For 12 point defects in crystals that contain oxygen, the maximum atomic spin moment and change in volume per atom were computed at the PBEsol level with the unnamed plane-wave code. The values are given in the table.

```
crystal    crystal structure                      defect  max. spin moment of an atom (μB)  change in volume (%)
In2O3                   R-3c                      25% Cu                              0.91                 -6.69
Sc9Al3O2               P-3m1                    11.1% Co                              0.44                 -0.88
MnNi3O4                 P2/m  Al-doped, cell of 32 atoms                              3.82                 -0.76
SiO2                P4_12_12                    12.5% Fe                              2.86                  0.33
ScInSi2O7                 C2  Cd-doped, cell of 44 atoms                              0.12                  0.78
MgO                rock salt                     3.7% Nb                              1.59                  1.33
CaTiGeO5                C2/c  Bi-doped, cell of 32 atoms                              0.24                  1.92
MgSc2GeO6             P2_1/c   F-doped, cell of 40 atoms                              0.13                  2.15
GdTaO4                  C2/c                     12.5% F                              6.75                  2.55
VO2                 P4_2/mnm  Sb-doped, cell of 24 atoms                              1.00                  3.45
TiO2                  P6_422                     16.7% F                              0.25                  4.26
Ba2SnO4               I4/mmm   P-doped, cell of 35 atoms                              0.40                  5.00
```

The largest maximum atomic spin moment in the table was found for GdTaO4 with 12.5% F, at 6.75 μB, and the smallest for Cd-doped ScInSi2O7, at 0.12 μB. We found no systematic connection between the maximum atomic spin moment and the change in volume per atom here. Grouping the crystals showed a mean maximum atomic spin moment of 0.23 μB for the 3 that contain scandium, against 1.98 μB for all others.